### Calculated ionisation energy and band gap of films that contain magnesium

Each row of the table is one of 9 films that contain magnesium. The columns give ionisation energy and band gap, calculated with HSE06@PBE and the program GPAW. Before these calculations, all structures had been relaxed with r2SCAN.

| crystal | crystal structure | film | ionisation energy (eV) | band gap (eV) |
|---|---|---|---|---|
| MgCdTe2(11-20) | R3m | 11.4 Å | 5.95 | 2.5 |
| MgCdSe2(11-20) | R3m | 6.5 Å | 6.41 | 2.8 |
| MgHg2S3(11-20) | P3m1 | 8.2 Å | 6.51 | 2.2 |
| MgTe2(110) | Pa-3 | 7.4 Å | 5.20 | 1.6 |
| MgCd2S3(010) | Imm2 | 18.4 Å | 6.95 | 2.8 |
| MgBe2As2(11-20) | P-3m1 | 15.1 Å | 4.74 | 1.2 |
| MgS2(11-20) | R-3m | 7.9 Å | 5.86 | 2.2 |
| MgCdSeS(11-20) | P3m1 | 8.3 Å | 6.89 | 3.2 |
| MgGeP2(110) | I-42d | 4.1 Å | 6.08 | 2.1 |

A tendency appears when we sort by the ionisation energy. As the ionisation energy becomes higher, the band gap mostly becomes larger. An example against the trend is MgHg2S3(11-20) compared with MgCdTe2(11-20). With 6.51 eV against 5.95 eV, MgHg2S3(11-20) has the higher ionisation energy. Its band gap, however, is smaller: 2.2 eV against 2.5 eV.